Progress table: shear modulus, bulk modulus and mean nearest-neighbour distance of crystals that contain platinum

In this round I calculated shear modulus, bulk modulus and mean nearest-neighbour distance for 11 crystals that contain platinum using UPET 0.3.1 with PET-MAD-S 1.6, and I list the values here. Unlike the other columns, the mean atomic mass needs no calculation beyond the formula.

| crystal | structure | shear modulus (GPa) | mean atomic mass (u) | bulk modulus (GPa) | mean nearest-neighbour distance (Å) |
|---|---|---|---|---|---|
| BaPt2 | cubic Laves | 39.8 | 175.83 | 110.68 | 2.9884 |
| InAuPdPt | Pmm2 | 45.6 | 153.32 | 138.92 | 2.8258 |
| La2Al3Ga3Pd3Pt | P3m1 | 53.7 | 90.19 | 99.29 | 2.7068 |
| LaYPt4Ge4 | P4mm | 26.7 | 129.87 | 121.17 | 2.6470 |
| Nb3AlPtMo3 | Pmm2 | 98.2 | 98.58 | 187.60 | 2.5720 |
| ZrPtSi2 | Pmn2_1 | 66.4 | 85.62 | 144.53 | 2.5699 |
| TaPtSi2 | Pmn2_1 | 42.7 | 108.05 | 161.56 | 2.5459 |
| Pt6Te5S | Cm | 25.5 | 153.38 | 53.68 | 2.5275 |
| PtReTe2S2 | Imm2 | 14.6 | 116.77 | 44.34 | 2.4680 |
| Ti2PdPtSi4 | Pm | 40.7 | 63.70 | 141.52 | 2.4644 |
| PtIrSi2 | Pmn2_1 | 101.7 | 110.87 | 180.36 | 2.4014 |

On the whole, a higher shear modulus is mostly found in the crystals whose bulk modulus is higher. The trend fails for Ti2PdPtSi4 and La2Al3Ga3Pd3Pt. Ti2PdPtSi4 leads in bulk modulus, 141.52 GPa to 99.29 GPa, and yet its shear modulus of 40.7 GPa is lower than the 53.7 GPa of La2Al3Ga3Pd3Pt. Among these results, PtReTe2S2 has the lowest shear modulus (14.6 GPa) and PtIrSi2 the highest shear modulus (101.7 GPa).